Calculated formation energy, elastic constant C12, elastic constant C44 and maximum zone-centre phonon frequency without LO shift of crystals of space group F-43m

Listed below are the formation energy, elastic constant C12, elastic constant C44 and maximum zone-centre phonon frequency without LO shift of 13 crystals of space group F-43m. All values are calculated, with SevenNet-l3i5 as the method and SevenNet 0.13.0 as the program.

| crystal | formation energy (eV/atom) | C12 (GPa) | C44 (GPa) | max. phonon at Γ, no LO shift (cm⁻¹) |
|---|---|---|---|---|
| CsRbTiCl6 | -1.870 | 7.6 | 5 | 313 |
| MgZnIn4O8 | -1.702 | 108.3 | 67 | 559 |
| CsRbSnCl6 | -1.543 | 7.3 | 5 | 274 |
| LiMn4CuS8 | -0.649 | 66.1 | 28 | 442 |
| MgTiGaIr | -0.483 | 154.8 | 92 | 249 |
| SrScIr4 | -0.473 | 170.7 | 64 | 184 |
| GaW4Se8 | -0.442 | 63.2 | 33 | 281 |
| Ga5CuSe8 | -0.426 | 65.5 | 34 | 236 |
| TaWMo2 | -0.129 | 251.0 | 45 | 160 |
| InCu2Au | -0.005 | 116.9 | 13 | 141 |
| MnCoNi2 | 0.030 | 189.2 | 145 | 229 |
| Cu2AuPt | 0.037 | 159.8 | 37 | 145 |
| MgZnAgSi | 0.086 | 76.9 | 2 | 223 |

Among all entries, the elastic constant C12 is highest for TaWMo2, with 251.0 GPa, and lowest for CsRbSnCl6, with 7.3 GPa. Where the elastic constant C12 is higher, the elastic constant C44 is usually higher too. TaWMo2 and MgTiGaIr form an exception: the higher elastic constant C12 belongs to TaWMo2 (251.0 GPa, compared with 154.8 GPa), whereas its elastic constant C44 (45 GPa) is lower than that of MgTiGaIr (92 GPa).

Calculations of this type do not indicate whether each of these crystals can be synthesised. Some are known only on paper.